# Calculated surface energy and mean nearest-neighbour distance of films with (010) faces

The table below lists the surface energy and mean nearest-neighbour distance of 7 films with (010) faces, calculated with MACE-MPA-0 in MACE.

```
crystal           crystal structure    film  surface energy (J/m²)  mean nearest-neighbour distance (Å)
CoTe2(010)                     Pnnm  15.7 Å                  0.337                               2.5334
HfSiO4(010)                    Cmmm  13.0 Å                  1.100                               1.8475
Fe3CoNiPt(010)                 Amm2   3.7 Å                  2.075                               2.4646
Mg3SnPb2Se6(010)               C2/m   6.2 Å                  0.403                               2.7585
TiSi2(010)                     Fddd   4.1 Å                  1.985                               2.5167
LaNiC2(010)                    Amm2   4.6 Å                  1.485                               1.7916
CuSe2(010)                     Pnnm   9.3 Å                  0.103                               2.4134
```

The mean nearest-neighbour distance ranges from 1.7916 Å for LaNiC2(010) to 2.7585 Å for Mg3SnPb2Se6(010). No clear relation between the surface energy and the mean nearest-neighbour distance is apparent in this table.